# Elastic constant C12, maximum zone-centre phonon frequency without LO shift, density and Young's modulus of crystals that contain indium

The table below lists the elastic constant C12, maximum zone-centre phonon frequency without LO shift, density and Young's modulus of 11 crystals that contain indium, calculated with SevenNet-0 in SevenNet.

| crystal | structure | C12 (GPa) | max. phonon at Γ, no LO shift (cm⁻¹) | density (g/cm³) | Young's modulus (GPa) |
|---|---|---|---|---|---|
| In2CuSnO6 | P-6m2 | 140.96 | 636 | 6.509 | 69.46 |
| Sc2AlInN4 | P4/mmm | 140.19 | 537 | 5.285 | 284.61 |
| ScIn3O6 | R3 | 139.45 | 567 | 6.213 | 151.04 |
| ScZn3InO6 | R3m | 133.01 | 627 | 5.289 | 119.75 |
| Zn4AlInO7 | P6_3/mmc | 122.42 | 647 | 5.471 | 126.48 |
| LaIn2SiGe | I4mm | 57.37 | 292 | 6.309 | 18.77 |
| Zn2InAgS4 | I-42m | 50.29 | 293 | 4.420 | 55.25 |
| AlIn2As2P | I-4m2 | 34.41 | 332 | 4.611 | 66.56 |
| La6ZnInC2 | P4/mmm | 33.30 | 362 | 6.072 | 44.31 |
| InAs | zinc blende | 31.01 | 188 | 5.312 | 43.07 |
| GaIn3Sb2As2 | P3m1 | 29.32 | 192 | 5.330 | 35.73 |

The highest maximum zone-centre phonon frequency without LO shift in the table, 647 cm⁻¹, is found for Zn4AlInO7. At the other end, InAs has the lowest maximum zone-centre phonon frequency without LO shift, 188 cm⁻¹. In this set, a higher Young's modulus generally comes with a higher maximum zone-centre phonon frequency without LO shift, although the relation is not strict. The trend has exceptions. Sc2AlInN4 has a higher Young's modulus than In2CuSnO6 (284.61 GPa against 69.46 GPa), yet its maximum zone-centre phonon frequency without LO shift, 537 cm⁻¹, is lower than that of In2CuSnO6, 636 cm⁻¹.